## Crystals that contain lutetium: density and volume per atom

Below are the density and volume per atom of 14 crystals that contain lutetium. They come from PET-OMat-S calculations in UPET. Mean atomic masses are taken from the formula alone.

| crystal | structure | density (g/cm³) | mean atomic mass (u) | volume per atom (Å³) |
|---|---|---|---|---|
| Lu2NiIr | Heusler | 13.6 | 150 | 18.4 |
| LuOs2Si2 | I4/mmm | 12.3 | 122 | 16.5 |
| Lu2O3 | C2/m | 10.2 | 80 | 13.0 |
| LuCo3B2 | P6/mmm | 9.8 | 62 | 10.6 |
| LuScBiP | P2_1/m | 8.0 | 115 | 23.9 |
| LuTlTe2 | R-3m | 7.7 | 159 | 34.3 |
| LuAgSe2 | P2_12_12_1 | 7.6 | 110 | 24.2 |
| LuAlO3 | P6_3/mmc | 7.3 | 50 | 11.4 |
| Lu2Si2O7 | C2/m | 6.2 | 47 | 12.7 |
| La2LuScO6 | Pm | 5.9 | 59 | 16.7 |
| CsLu2AsC | P4mm | 5.8 | 114 | 32.8 |
| LuYSc8Ga2N12 | C2/m | 5.5 | 39 | 11.8 |
| LuPO4 | P6_222 | 5.4 | 45 | 13.7 |
| Cs3LaLu2S6 | C2/m | 5.0 | 90 | 29.8 |

The mean atomic mass largely follows the volume per atom. Crystals with a larger volume per atom mostly show a higher mean atomic mass. Compare LuPO4 with LuCo3B2. The volume per atom of LuPO4 is larger, at 13.7 Å³ against 10.6 Å³. But its mean atomic mass is lower, at 45 u against 62 u. Cs3LaLu2S6 and LuOs2Si2 form another counterexample. The volume per atom of Cs3LaLu2S6 is larger (29.8 Å³ against 16.5 Å³), while its mean atomic mass is lower (90 u against 122 u). LuOs2Si2 and La2LuScO6 nearly match in volume per atom: 16.5 Å³ against 16.7 Å³. In mean atomic mass they do not: 122 u against 59 u.